# Results for the density and volume per atom of crystals of space group P4/mmm

We calculated the density and volume per atom of 9 crystals of space group P4/mmm with PBEsol, using GPAW 26.7.0, and collected the results in the table below. Values of the mean atomic mass were taken from the formula of each crystal rather than from the calculations.

```
crystal     mean atomic mass (u)  density (g/cm³)  volume per atom (Å³)
TiAl2Cu                    41.34              4.8                14.345
LuAl2BiO6                  53.39              8.7                10.247
CsRbGe2Cl6                 57.63              3.4                28.203
AlGa3                      59.04              5.6                17.395
CsK3                       62.55              1.3                78.398
NaSc2AgSe4                 67.08              5.4                20.669
NaHf2BiO6                  68.49              8.4                13.597
MnFe2Sn                    71.33              9.3                12.797
Te                        127.60              6.8                30.987
```

In general, a larger volume per atom went together with a lower density, although not in every case. Against this tendency, the volume per atom of Te (30.987 Å³) exceeded that of TiAl2Cu (14.345 Å³), while the density of Te, at 6.8 g/cm³, was higher than that of TiAl2Cu, at 4.8 g/cm³. Density is the mean atomic mass divided by the volume per atom. For Te, the mean atomic mass of 127.60 u, against 41.34 u for TiAl2Cu, was large enough to make it the denser crystal even though its volume per atom was larger. The largest volume per atom in the table was found for CsK3, at 78.398 Å³, and the smallest for LuAl2BiO6, at 10.247 Å³.